Density, mean nearest-neighbour distance, Young's modulus and Debye temperature for a set of crystals of space group C2

The table below lists the density, mean nearest-neighbour distance, Young's modulus and Debye temperature of 18 crystals of space group C2, all calculated with PET-MAD-S 1.6 in UPET.

```
crystal         density (g/cm³)  mean nearest-neighbour distance (Å)  Young's modulus (GPa)  elastic Debye temperature (K)
CuAg3Hg2Sn2Te8             6.42                               2.7253                  33.43                          144.1
In2Ag2Te3S                 5.70                               2.6300                  35.20                          160.2
In2Ag2TeS3                 5.22                               2.5400                  34.35                          173.8
Cd2Sn2Sb3P                 5.52                               2.6655                  52.84                          200.1
Ga2In4Sb3As2P              5.48                               2.5519                  69.40                          240.7
Ga2Cu2Te3S                 5.67                               2.4134                  70.24                          248.7
Si3Ge5Pb2                  5.73                               2.4735                  88.84                          281.0
Mg10AlTl                   2.97                               3.0960                  49.60                          300.9
Al2Cu2TeS3                 4.14                               2.3233                  81.79                          335.1
Ga3In2As2N3                6.17                               2.1072                 141.72                          386.6
HfSi3Pb2N8                 7.40                               1.8099                 186.31                          445.0
TaNb3P4                    7.61                               2.5373                 246.24                          471.6
Ta2Nb2P3N                  9.27                               2.4334                 319.46                          503.1
HfTiN2                     9.90                               2.1632                 345.09                          560.1
Nb4AsN3                    8.00                               2.2771                 350.43                          591.5
In2B3N5                    5.95                               1.6095                 265.56                          658.4
Si5Ge2C3                   3.86                               2.0109                 255.23                          719.3
Si5C7                      3.22                               1.7453                 455.32                         1193.7
```

Of the crystals listed, Si5C7 has the highest Debye temperature, 1193.7 K, and CuAg3Hg2Sn2Te8 the lowest, 144.1 K. As a rule, though not always, a crystal with a higher Young's modulus also has a higher Debye temperature. HfTiN2 and Si5Ge2C3 show that the rule can fail. The Young's modulus is higher for HfTiN2 (345.09 GPa) than for Si5Ge2C3 (255.23 GPa), whereas the Debye temperature is lower for HfTiN2 (560.1 K) than for Si5Ge2C3 (719.3 K). Another case of this kind is Ga2In4Sb3As2P compared with Mg10AlTl. Although the Young's modulus of Ga2In4Sb3As2P (69.40 GPa) is higher than that of Mg10AlTl (49.60 GPa), the Debye temperature of Ga2In4Sb3As2P (240.7 K) is lower than that of Mg10AlTl (300.9 K). Taking the 3 crystals that contain silver as one group and the rest as another, the mean Debye temperature comes to 159.4 K and 475.7 K.